The maximum zone-centre phonon frequency without LO shift and elastic constant C12 tabulated here were calculated for 14 crystals of space group P-3m1. The calculations used PET-MAD-S 1.6 and were run in UPET.

| crystal | max. phonon at Γ, no LO shift (cm⁻¹) | C12 (GPa) |
|---|---|---|
| Ag2AuSb | 148.2 | 80.9 |
| LiCu3Si2 | 402.3 | 124.7 |
| Ba2MgCl6 | 355.9 | 37.4 |
| KTlBr2 | 131.1 | 12.6 |
| Na3ICl2 | 214.1 | 13.8 |
| Nb4Al2CN | 628.2 | 102.4 |
| LiIn2Cu3 | 314.4 | 62.0 |
| ZrMoN2 | 514.4 | 130.4 |
| GaIn2AsP2 | 253.1 | 84.1 |
| TaNb2C3 | 564.4 | 129.2 |
| Si2Ge | 490.2 | 49.2 |
| HfMo3N4 | 546.4 | 184.0 |
| CaPb2Sb2 | 119.5 | 48.6 |
| WMo2N3 | 602.8 | 205.7 |

In terms of maximum zone-centre phonon frequency without LO shift, Nb4Al2CN (628.2 cm⁻¹) and CaPb2Sb2 (119.5 cm⁻¹) mark the two ends of the range. Crystals with a higher elastic constant C12 tend, on the whole, to have a higher maximum zone-centre phonon frequency without LO shift as well.

One departure from the trend involves Ag2AuSb and Ba2MgCl6. The elastic constant C12 is 80.9 GPa for Ag2AuSb and 37.4 GPa for Ba2MgCl6, whereas the maximum zone-centre phonon frequency without LO shift is 148.2 cm⁻¹ and 355.9 cm⁻¹ respectively, so the maximum zone-centre phonon frequency without LO shift of Ag2AuSb is lower despite its higher elastic constant C12. Another exception is found in ZrMoN2 and Nb4Al2CN. Although ZrMoN2 has the higher elastic constant C12, at 130.4 GPa compared with 102.4 GPa, its maximum zone-centre phonon frequency without LO shift is lower, being 514.4 cm⁻¹ against 628.2 cm⁻¹ for Nb4Al2CN. Si2Ge and CaPb2Sb2 are practically level in elastic constant C12, with 49.2 GPa and 48.6 GPa, yet their maximum zone-centre phonon frequency without LO shift differs clearly, being 490.2 cm⁻¹ for the former and 119.5 cm⁻¹ for the latter.